# A comparison of band gap and electron affinity across films with (11-20) faces that contain sulfur

The table below collects the band gap and electron affinity of 7 films with (11-20) faces that contain sulfur, all of which were calculated with PBEsol in VASP 6.6.1.

```
crystal             crystal structure                     film  band gap (eV)  electron affinity (eV)
Zn2TeS(11-20)                     R3m                    4.0 Å          2.649                   3.082
Zn2CdSe2S(11-20)                 P3m1                    4.0 Å          2.285                   3.568
Zn5Te2Se2S(11-20)                 R3m                    6.1 Å          1.755                   3.740
NaBiS2(11-20)                    R-3m                   12.0 Å          1.596                   3.204
K3Na2Bi5S10(11-20)                  –  10 Å, Na at the surface          1.094                   3.708
PbS(11-20)                  NiAs type                    8.1 Å          0.851                   3.603
K3Ag2Bi5S10(11-20)                  –  10 Å, Ag at the surface          0.743                   4.579
```

On the whole, crystals with a larger band gap tend to have a smaller electron affinity, although the tendency is not without exceptions. An exception can be seen in Zn5Te2Se2S(11-20) compared with PbS(11-20), since Zn5Te2Se2S(11-20) has a larger band gap (1.755 eV as opposed to 0.851 eV) but a larger electron affinity (3.740 eV as opposed to 3.603 eV). Of all the crystals listed, K3Ag2Bi5S10(11-20) shows the largest electron affinity (4.579 eV), while the smallest electron affinity belongs to Zn2TeS(11-20) (3.082 eV).